# Maximum zone-centre phonon frequency without LO shift, shear modulus and formation energy of crystals of space group Pmmm

This brief covers 12 crystals of space group Pmmm. Their maximum zone-centre phonon frequency without LO shift, shear modulus and formation energy were calculated with MACE-MPA-0, run in MACE 0.3.16.

```
crystal    max. phonon at Γ, no LO shift (cm⁻¹)  shear modulus (GPa)  formation energy (eV/atom)
HfTi2CrN4                                497.94                101.9                      -1.443
Hf4P3C                                   436.53                 92.5                      -1.128
TaNb3C4                                  638.68                188.0                      -0.572
NbMoB4                                   757.55                169.2                      -0.498
AlCuAgPt                                 242.00                 49.2                      -0.379
VAlB4                                    862.50                150.9                      -0.371
ScTaGa2                                  216.85                 60.0                      -0.351
ZrTaSi2                                  350.62                 54.6                      -0.349
FeCo2Pt3                                 210.43                102.4                      -0.137
FeCoPdPt                                 199.63                 93.0                      -0.105
FePd3                                    200.54                 60.2                      -0.082
MnCu3                                    231.78                 46.3                       0.073
```

MnCu3 has the highest formation energy (0.073 eV/atom), while HfTi2CrN4 has the lowest formation energy (-1.443 eV/atom). As a tendency, a higher formation energy goes with a lower maximum zone-centre phonon frequency without LO shift. VAlB4 and Hf4P3C run against this: VAlB4 has the higher formation energy (-0.371 eV/atom against -1.128 eV/atom), yet its maximum zone-centre phonon frequency without LO shift is higher, 862.50 cm⁻¹ against 436.53 cm⁻¹. Another exception is NbMoB4. Although it has a higher formation energy than HfTi2CrN4 (-0.498 eV/atom compared with -1.443 eV/atom), its maximum zone-centre phonon frequency without LO shift of 757.55 cm⁻¹ is higher than the 497.94 cm⁻¹ found for HfTi2CrN4. The 3 crystals that contain iron have a mean formation energy of -0.108 eV/atom, against -0.558 eV/atom for the others. Such calculations cannot confirm that all of these crystals can be made. Some have so far existed only on paper.